## Calculation of estimated Vickers hardness and longitudinal speed of sound for crystals that contain germanium

The table lists the estimated Vickers hardness and longitudinal speed of sound of 16 crystals that contain germanium, as calculated at the PET-OMat-S level with UPET 0.3.1.

```
crystal           estimated Vickers hardness (GPa)  longitudinal speed of sound (km/s)
Si7GeC8 (P3m1)                                  27                              11.137
Si4GeC5 (R3m)                                   26                              10.704
Si3GeC2 (C222_1)                                17                               8.863
Si5GeSnC5 (P3)                                  19                               8.841
Si9Ge (Cm)                                       9                               7.895
Si7Ge (P-43m)                                    9                               7.767
Si4GeC (P3m1)                                    8                               7.297
Si10GeSn (Cm)                                    8                               6.981
SiGe (wurtzite)                                  8                               6.078
Si5GeSnC (Amm2)                                  4                               5.475
Si4Ge5Sn (Cm)                                    7                               5.405
SiGe8C (Imm2)                                    7                               5.217
GeSn3C2 (P3m1)                                   5                               4.401
SiGe3Sn2 (P3m1)                                  5                               4.352
SiGeSn2 (Imm2)                                   5                               4.343
Ge7Sn3 (R3m)                                     4                               3.995
```

- Of all entries, Si7GeC8 has the highest longitudinal speed of sound and Ge7Sn3 the lowest, with 11.137 km/s and 3.995 km/s respectively.
- A higher estimated Vickers hardness is, in most cases, accompanied by a higher longitudinal speed of sound.
- GeSn3C2 goes against this: its estimated Vickers hardness is higher than that of Si5GeSnC (5 GPa against 4 GPa), yet its longitudinal speed of sound is lower (4.401 km/s against 5.475 km/s).